**Table of maximum zone-centre phonon frequency without LO shift, Young's modulus and elastic constant C33 for crystals that contain ruthenium**

For 12 crystals that contain ruthenium, the maximum zone-centre phonon frequency without LO shift, Young's modulus and elastic constant C33 were calculated with PET-OMat-S using UPET, and the results are collected below. The mean atomic mass is not a calculated result but follows from the chemical formula.

| crystal | structure | max. phonon at Γ, no LO shift (cm⁻¹) | Young's modulus (GPa) | C33 (GPa) | mean atomic mass (u) |
|---|---|---|---|---|---|
| RuW | P4/mmm | 199 | 326.7 | 422.81 | 142.45 |
| Sc2Fe3Ru3C2 | P-4m2 | 690 | 248.2 | 334.65 | 58.47 |
| TiTa2Ru3 | P4/mmm | 264 | 196.2 | 288.06 | 118.83 |
| ScAl2RuO6 | R3 | 666 | 212.4 | 269.28 | 29.60 |
| ZrTiRuN3 | P3m1 | 596 | 284.1 | 263.83 | 47.03 |
| Al3NiRu | I4mm | 418 | 226.5 | 257.75 | 48.14 |
| Al2CuRu | P4/mmm | 412 | 218.2 | 250.74 | 54.64 |
| NiAgRu2 | P4/mmm | 234 | 191.0 | 247.83 | 92.18 |
| TaCu2Ru | P4/mmm | 228 | 184.6 | 239.84 | 102.28 |
| TiPtRuW | P4mm | 264 | 163.3 | 229.33 | 131.96 |
| CrInCuRu | P4mm | 215 | 96.9 | 166.77 | 82.86 |
| Al6Ni2Ru | P-3m1 | 307 | 97.2 | 162.39 | 42.26 |

The elastic constant C33 is highest for RuW, at 422.81 GPa, and lowest for Al6Ni2Ru, at 162.39 GPa. Across the table, a higher elastic constant C33 and a higher Young's modulus generally occur together. Compared with Al3NiRu, TiTa2Ru3 has a higher elastic constant C33 (288.06 GPa versus 257.75 GPa) and yet a lower Young's modulus (196.2 GPa versus 226.5 GPa). The calculations say nothing about whether every one of these crystals can be made. Some are purely hypothetical.